## Table of maximum atomic spin moment and maximum gap near the Fermi level for point defects in crystals that contain strontium

For 8 point defects in crystals that contain strontium, maximum atomic spin moment and maximum gap near the Fermi level were calculated with SCAN using VASP 6.6.1 and are tabulated below. Structures were relaxed beforehand with PBEsol.

```
crystal     crystal structure                                      defect  max. spin moment of an atom (μB)  max. gap near the Fermi level (eV)
BaSrTi2O6                  Pm                                       25% V                               0.8                                 1.2
SrCaAu4O8                 I-4                                    6.25% Cl                               0.3                                 1.5
Sr2TiO4                I4/mmm                  Bi-doped, cell of 35 atoms                               0.2                                 1.6
BaSrMgTeO6              F-43m                Te vacancy, cell of 39 atoms                               0.7                                 1.7
Sr2HfTiO6                I4/m                                     8.33% N                               0.5                                 2.1
Ba5SrO6                  C2/m  Ba vacancy (site 1 of 3), cell of 23 atoms                               0.3                                 2.9
SrTiO3                 I4/mcm                                    16.7% Br                               0.5                                 3.4
SrCaF4                   R-3m            F interstitial, cell of 25 atoms                               0.6                                 6.6
```

Of all entries, the F interstitial in SrCaF4 has the largest maximum gap near the Fermi level and BaSrTi2O6 with 25% V the smallest maximum gap near the Fermi level, at 6.6 eV and 1.2 eV. The maximum gap near the Fermi level does not follow the maximum atomic spin moment in any clear way here.